### Volume per atom, minimum direct gap, density and formation energy across crystals of two elements

Here we give calculated volume per atom, minimum direct gap, density and formation energy for 16 crystals of two elements. All values come from PBE+D4 runs in VASP.

\begin{tabular}{lrrrrr}
\hline
crystal & structure & volume per atom (Å³) & minimum direct gap (eV) & density (g/cm³) & formation energy (eV/atom) \\
\hline
Bi2Te3 & R-3m & 33.6 & 0.3 & 7.915 & -0.233 \\
AlSb & wurtzite & 29.1 & 1.0 & 4.241 & -0.070 \\
CdSe & zinc blende & 28.7 & 0.6 & 5.532 & -0.551 \\
Bi2Se3 & R-3m & 28.1 & 0.1 & 7.728 & -0.405 \\
NaBr & rock salt & 26.2 & 4.2 & 3.257 & -1.749 \\
MgTe & NiAs type & 25.6 & 2.0 & 4.933 & -0.891 \\
GaSe & R3m & 24.0 & 0.8 & 5.134 & -0.543 \\
Na2S & antifluorite & 23.0 & 2.5 & 1.881 & -1.111 \\
ZnSe & wurtzite & 22.7 & 1.3 & 5.272 & -0.670 \\
ZnSe & zinc blende & 22.7 & 1.3 & 5.279 & -0.675 \\
ZnSe & P4/nmm & 21.7 & 1.6 & 5.525 & -0.507 \\
Na2S & Pnma & 21.1 & 2.2 & 2.051 & -1.082 \\
Na2S & P6\_3/mmc & 20.0 & 1.8 & 2.156 & -1.023 \\
SiC & zinc blende & 10.3 & 4.5 & 3.233 & -0.328 \\
SiC & R3m & 10.3 & 3.2 & 3.234 & -0.329 \\
SiC & P6\_3mc & 10.3 & 3.3 & 3.234 & -0.328 \\
\hline
\end{tabular}

In this set, the minimum direct gap is largest for SiC (zinc blende) (4.5 eV) and smallest for Bi2Se3 (0.1 eV). Broadly, a higher density goes with a smaller minimum direct gap in this set. NaBr runs against this trend: its density is higher than that of Na2S (Pnma) (3.257 g/cm³ against 2.051 g/cm³), yet its minimum direct gap, at 4.2 eV, is larger than the 2.2 eV of Na2S (Pnma). Averaged over the 3 entries that contain carbon, the minimum direct gap is 3.7 eV. For the rest it is 1.5 eV.